### Crystals of two elements and their density of states near the Fermi level and density

The table below holds 9 crystals of two elements. Its columns give the density of states near the Fermi level and density. The values come from calculations with optB88-vdW in Quantum ESPRESSO. The column for mean atomic mass comes from the chemical formula alone.

```
crystal             DOS within 0.2 eV of the Fermi level (states/eV per atom)  mean atomic mass (u)  density (g/cm³)
MoSi2 (I4/mmm)                                                           0.08                 50.71            6.118
SnP3 (R-3m)                                                              0.24                 52.91            4.011
MoN (NiAs type)                                                          0.49                 54.98            9.012
WSi2 (fluorite)                                                          0.77                 80.00            7.697
WN (wurtzite)                                                            0.69                 98.92           13.825
WN (NiAs type)                                                           0.41                 98.92           16.034
Ta2Mo (I4/mmm)                                                           0.92                152.62           14.778
ZrW2 (cubic Laves)                                                       0.46                152.97           13.647
W2Mo (I4/mmm)                                                            0.54                154.54           16.080
```

Crystals with a higher mean atomic mass mostly have a higher density as well. This is a tendency, not a strict rule. An exception appears with ZrW2 and WN (NiAs type). Of the two, ZrW2 has the higher mean atomic mass: 152.97 u versus 98.92 u. Its density, however, is lower: 13.647 g/cm³ versus 16.034 g/cm³. Why is ZrW2 less dense than WN (NiAs type)? Not because its atoms are lighter, since they are not. The cause is space: 18.612 Å³ per atom in ZrW2, 10.245 Å³ in WN (NiAs type). Density divides mean atomic mass by volume per atom. The larger volume wins. Split the table into two groups. The 5 crystals that contain tungsten average 13.457 g/cm³ in density. The rest average 8.480 g/cm³.